## Calculated effective hole mass and band gap of crystals that contain antimony

Calculations with the unnamed code at the r2SCAN+SOC level furnish the effective hole mass and band gap of the 8 crystals that contain antimony collected in the following table.

```
crystal	hole mass (mₑ)	band gap (eV)
Al2GaSb2As (Cm)	0.162	0.97
La2BeSb2Te (P-6m2)	0.425	0.75
ZnSiSbAs (I2_12_12_1)	0.136	0.54
MgZnSi2Sb2As2 (C2)	0.162	0.64
ZnAlSbSe (R3m)	0.199	0.40
B3SbAsP (P3m1)	0.247	0.52
Al3SbAsP (P3m1)	0.250	0.63
Al2InSb2As (Cm)	0.149	0.87
```

At 0.97 eV, the band gap of Al2GaSb2As is the largest in the table, whereas that of ZnAlSbSe, at 0.40 eV, is the smallest. The effective hole mass does not appear to follow the band gap in any consistent way here. If one separates the 3 crystals that contain zinc from the others, the mean band gap is 0.53 eV in the first group and 0.75 eV in the second.